This table lists the transverse speed of sound and shear modulus of 13 crystals that contain zirconium. All values were calculated with MACE-MPA-0 in MACE.

```
crystal               transverse speed of sound (km/s)  shear modulus (GPa)
ZrNb2WN4 (P3m1)                                   3.68                  131
Zr2VN3 (Immm)                                     4.10                  113
ZrHfAlN3 (P3m1)                                   3.53                  106
ZrNi3 (Cu3Au type)                                3.26                   88
BaSrZrSnO6 (P4/nmm)                               3.73                   83
Mg4ZrSiO8 (C2/m)                                  4.50                   74
La4ZrHf2O12 (R-3)                                 3.07                   71
ZrGe2SnO8 (C222)                                  3.24                   55
ZrCu2Hg (Heusler)                                 2.15                   48
Zr3C (R-3c)                                       2.60                   43
Sc3ZrHf2FeTe2 (Amm2)                              2.21                   37
Ca4ZrHf3S12 (Pm)                                  2.43                   26
ZrTiSn2O6 (R3m)                                   1.92                   20
```

- There is a trend here. As the shear modulus goes up, the transverse speed of sound tends to go up too. Expect some exceptions.
- Here is a case that breaks the rule. ZrNb2WN4 has a shear modulus of 131 GPa, Mg4ZrSiO8 one of 74 GPa. So the shear modulus is higher for ZrNb2WN4. Its transverse speed of sound is 3.68 km/s, though, and that is lower than 4.50 km/s for Mg4ZrSiO8.
- Split the table in two. The 3 crystals that contain nitrogen have a mean transverse speed of sound of 3.77 km/s. The others have a mean of 2.91 km/s.
- Start with the extremes. Mg4ZrSiO8 has the highest transverse speed of sound in the table, at 4.50 km/s. ZrTiSn2O6 has the lowest, at 1.92 km/s.